Using VASP at the r2SCAN level, we computed the transverse speed of sound and minimum direct gap of 9 crystals that contain oxygen. The table collects these results.

```
crystal    structure  transverse speed of sound (km/s)  minimum direct gap (eV)
MoO3       ReO3 type                               5.3                      1.3
SiGe2SnO8       Pmmm                               4.9                      2.4
SnO2            Pbca                               3.5                      2.0
Bi2O3          P-3m1                               1.8                      1.9
AlGaCu2O4      P-3m1                               3.6                      2.6
Ba2BiPO6       Fm-3m                               3.2                      3.4
BeMoO4         F-43m                               3.5                      4.6
KLaTi2O6      P4/mmm                               4.7                      2.5
MgSO4           Cmcm                               4.4                      6.7
```

We looked for a link between the minimum direct gap and the transverse speed of sound in this table and found none that is clear. The transverse speed of sound is highest for MoO3, at 5.3 km/s, and lowest for Bi2O3, at 1.8 km/s.